## Crystals with the cubic Laves structure, calculated densities of states near the Fermi level

Densities of states near the Fermi level were calculated for 9 crystals with the cubic Laves structure with WC in FLEUR and are collected below. Before the runs, all structures had been relaxed with PBEsol. Note on mean atomic mass: derived from the formula only.

| crystal | DOS within 0.2 eV of the Fermi level (states/eV per atom) | mean atomic mass (u) |
|---|---|---|
| NaZn2 | 0.310 | 51.25 |
| SrPd2 | 0.485 | 100.15 |
| YPt2 | 0.562 | 159.69 |
| LuFe2 | 0.861 | 95.55 |
| SrRh2 | 1.129 | 97.81 |
| BaRh2 | 1.276 | 114.38 |
| ScCo2 | 1.320 | 54.27 |
| Co2W | 1.645 | 100.57 |
| HfV2 | 2.139 | 93.46 |

No clear relation between mean atomic mass and density of states near the Fermi level in this table.